Computed net spin moment per atom, Fermi velocity and density of states near the Fermi level in crystals of space group I4/mmm

Here we consider 9 crystals of space group I4/mmm and report their net spin moment per atom, Fermi velocity and density of states near the Fermi level, which were calculated at the r2SCAN level with VASP. The geometries were taken from an earlier relaxation with PBEsol.

| crystal | net moment per atom (μB) | mean Fermi velocity (×10⁵ m/s) | DOS within 0.2 eV of the Fermi level (states/eV per atom) |
|---|---|---|---|
| MnAu2 | 1.39 | 9.07 | 0.3 |
| FePdPt2 | 1.04 | 3.90 | 0.7 |
| VPd3 | 0.27 | 3.43 | 0.7 |
| VPt3 | 0.25 | 3.98 | 0.7 |
| Fe2Pd | 2.06 | 3.67 | 0.8 |
| FeNi3 | 1.24 | 2.83 | 0.9 |
| Fe2Co | 2.33 | 3.56 | 0.9 |
| Fe2CoNi | 1.94 | 3.27 | 0.9 |
| MnFe2 | 2.59 | 2.87 | 1.2 |

Among these crystals, MnFe2 has the largest net spin moment per atom, at 2.59 μB, while VPt3 has the smallest, at 0.25 μB. In most cases, a crystal with a higher density of states near the Fermi level than another also has a larger net spin moment per atom. An example of an exception is provided by FePdPt2 and MnAu2. The density of states near the Fermi level is higher for FePdPt2 (0.7 states/eV per atom) than for MnAu2 (0.3 states/eV per atom), but the net spin moment per atom is smaller for FePdPt2, at 1.04 μB against 1.39 μB. If we separate the 6 crystals that contain iron from the rest, their mean net spin moment per atom is 1.87 μB, against 0.64 μB for the others.